Values of density of states near the Fermi level and Fermi velocity for a set of crystals that contain carbon

The table lists density of states near the Fermi level and Fermi velocity for 13 crystals that contain carbon. I calculated every value with AM05, running VASP 6.6.1.

<table>
<tr><th>crystal</th><th>DOS within 0.2 eV of the Fermi level (states/eV per atom)</th><th>mean Fermi velocity (×10⁵ m/s)</th></tr>
<tr><td>SnGeSiC (Pmm2)</td><td>0.297</td><td>8.05</td></tr>
<tr><td>HfTaC2 (P4/mmm)</td><td>0.266</td><td>8.03</td></tr>
<tr><td>HfWC2 (R-3m)</td><td>0.274</td><td>6.25</td></tr>
<tr><td>ZrWC2 (R-3m)</td><td>0.283</td><td>6.02</td></tr>
<tr><td>TiWC2 (R-3m)</td><td>0.313</td><td>6.00</td></tr>
<tr><td>Hf2AlC (R-3m)</td><td>0.285</td><td>5.51</td></tr>
<tr><td>NbAlPC (P3m1)</td><td>0.348</td><td>5.38</td></tr>
<tr><td>Ti2CO (R-3m)</td><td>0.415</td><td>4.84</td></tr>
<tr><td>TaGeSnC (Pmm2)</td><td>0.499</td><td>4.77</td></tr>
<tr><td>CoNiC2 (P4/mmm)</td><td>0.734</td><td>3.88</td></tr>
<tr><td>CrInCN (P4/mmm)</td><td>0.576</td><td>3.41</td></tr>
<tr><td>V2AlC (R-3m)</td><td>0.812</td><td>2.49</td></tr>
<tr><td>TiCrCN (R3m)</td><td>0.772</td><td>2.05</td></tr>
</table>

Crystals with a higher Fermi velocity mostly have a lower density of states near the Fermi level, though not in every case. Compare SnGeSiC with HfWC2. The Fermi velocity of SnGeSiC is higher (8.05 ×10⁵ m/s against 6.25 ×10⁵ m/s), and still its density of states near the Fermi level of 0.297 states/eV per atom is higher than that of HfWC2, which is 0.274 states/eV per atom. On average, the density of states near the Fermi level is 0.275 states/eV per atom for the 3 crystals that contain hafnium and 0.505 states/eV per atom for the others.